**Substitution energy, change in volume per atom and density of states near the Fermi level of silicon-doped crystals**

Listed here are 14 silicon-doped crystals together with their substitution energy, change in volume per atom and density of states near the Fermi level, each obtained from a PBEsol calculation in the unnamed code.

| crystal | crystal structure | defect | substitution energy (eV) | change in volume (%) | DOS within 0.4 eV of the Fermi level (states/eV per atom) |
|---|---|---|---|---|---|
| Ti2AlN | P6_3/mmc | Si-doped, cell of 32 atoms | -0.3 | -0.97 | 0.43 |
| Ga4FeCo3 | P4/mmm | Si-doped, cell of 32 atoms | -0.8 | -0.72 | 0.65 |
| Ga2SbAs | R3m | Si-doped, cell of 28 atoms | 0.9 | -0.68 | 0.13 |
| TiN | rock salt | Si-doped, cell of 54 atoms | 3.3 | -0.56 | 0.38 |
| AlRu | CsCl type | Si-doped, cell of 32 atoms | -0.6 | -0.54 | 0.69 |
| TiAlCo2 | Heusler | Si-doped, cell of 32 atoms | -0.4 | -0.49 | 0.57 |
| Cr3Ge2 | P-6m2 | Si-doped, cell of 30 atoms | -0.5 | -0.48 | 0.78 |
| Ga4In2Sb3P3 | Pmm2 | Si-doped, cell of 24 atoms | 1.0 | -0.46 | 0.15 |
| Al3Cu | C2/m | Si-doped, cell of 36 atoms | 0.3 | -0.45 | 0.34 |
| Al5Mo | R-3c | Si-doped, cell of 48 atoms | 0.5 | -0.41 | 0.29 |
| TiAl4Mo | Amm2 | Si-doped, cell of 36 atoms | -0.1 | -0.41 | 0.60 |
| Zr5TaGe4 | P4/m | Si-doped, cell of 30 atoms | -0.2 | -0.31 | 0.62 |
| InAs | rock salt | Si-doped, cell of 32 atoms | 1.0 | -0.25 | 0.54 |
| Hf2Ti4C3N3 | Cm | Si-doped, cell of 24 atoms | 3.3 | 4.50 | 0.32 |

Sorting the table by density of states near the Fermi level shows the substitution energy changing in the opposite direction in most cases, if not in all. Among the crystals that break the pattern are Si-doped TiN and Si-doped Ga2SbAs, where a higher density of states near the Fermi level for Si-doped TiN (0.38 states/eV per atom against 0.13 states/eV per atom) goes with a higher substitution energy (3.3 eV against 0.9 eV). Separating out the 3 crystals that contain nitrogen gives a mean substitution energy of 2.1 eV for that group and 0.1 eV for the remainder.